The 14 crystals of three elements in the table below were treated with r2SCAN+D3(BJ) in GPAW 26.7.0, and their calculated formation energy and minimum direct gap are listed. The column for mean atomic mass requires no calculation, since it is fixed by the formula of each crystal.

| crystal | formation energy (eV/atom) | minimum direct gap (eV) | mean atomic mass (u) |
|---|---|---|---|
| BiSbTe3 (P2_1/m) | −0.196 | 0.492 | 142.7 |
| Bi2Te2Se (Cm) | −0.237 | 0.681 | 150.4 |
| GeSnSe4 (P-3m1) | −0.291 | 0.683 | 84.5 |
| Al2TeSe (R3m) | −0.591 | 1.852 | 65.1 |
| In4Se3S (Pm) | −0.691 | 0.906 | 91.0 |
| W2Se3S (P-6m2) | −0.715 | 0.765 | 106.1 |
| ZnCdSe2 (P-4m2) | −0.766 | 1.352 | 83.9 |
| W2SeS3 (Pmm2) | −0.912 | 1.409 | 90.5 |
| Mg2AsBr (R3m) | −0.932 | 0.547 | 50.9 |
| Zn2SO4 (P2/c) | −1.273 | 3.755 | 32.4 |
| MgAu2F12 (P-4m2) | −1.344 | 1.819 | 43.1 |
| Zn3CdCl8 (R-3m) | −1.373 | 4.674 | 49.3 |
| Hf3Se2S4 (P-1) | −1.788 | 1.679 | 91.3 |
| CsMgF3 (cubic perovskite) | −3.489 | 8.062 | 42.8 |

In general, the minimum direct gap tends to be smaller where the formation energy is higher. Al2TeSe and Mg2AsBr depart from this pattern: with −0.591 eV/atom against −0.932 eV/atom, Al2TeSe has the higher formation energy, yet its minimum direct gap of 1.852 eV is larger than the 0.547 eV found for Mg2AsBr. Values of the formation energy range from −3.489 eV/atom for CsMgF3 to −0.196 eV/atom for BiSbTe3.